# Crystals of space group Pmmm that contain oxygen and their density, band gap, volume per atom and effective electron mass

Below are 9 crystals of space group Pmmm that contain oxygen. For each, the density, band gap, volume per atom and effective electron mass are given. The values come from PBE calculations in VASP 6.6.1. PBE slightly overestimates volumes as a rule. This makes densities slightly too low.

\begin{tabular}{lrrrr}
\hline
crystal & density (g/cm³) & band gap (eV) & volume per atom (Å³) & electron mass (mₑ) \\
\hline
Si2SnCO8 & 5.0 & 0.3 & 8.663 & 0.261 \\
SiGeO4 & 5.1 & 2.6 & 8.893 & 0.328 \\
HfSiO4 & 7.1 & 1.9 & 10.615 & 0.484 \\
Hf4SiGeSn2O16 & 7.7 & 1.9 & 11.714 & 0.348 \\
KNaNbSbO6 & 4.9 & 1.4 & 12.716 & 0.288 \\
BaSrHfSnO6 & 7.2 & 3.2 & 14.331 & 0.346 \\
BaCaZrHfO6 & 6.2 & 3.4 & 14.487 & 0.505 \\
BaSrZrSnO6 & 6.1 & 3.1 & 14.565 & 0.399 \\
BaSrZrHfO6 & 6.7 & 3.4 & 14.645 & 0.505 \\
\hline
\end{tabular}

The mean effective electron mass is 0.470 mₑ for the 3 crystals that contain zirconium, and 0.342 mₑ for the rest. In most cases a larger band gap goes with a larger effective electron mass. This is a tendency, not a law. Not every pair fits. For BaSrHfSnO6 the band gap is 3.2 eV and the effective electron mass is 0.346 mₑ. For HfSiO4 they are 1.9 eV and 0.484 mₑ. The effective electron mass of BaSrHfSnO6 is smaller, although its band gap is larger.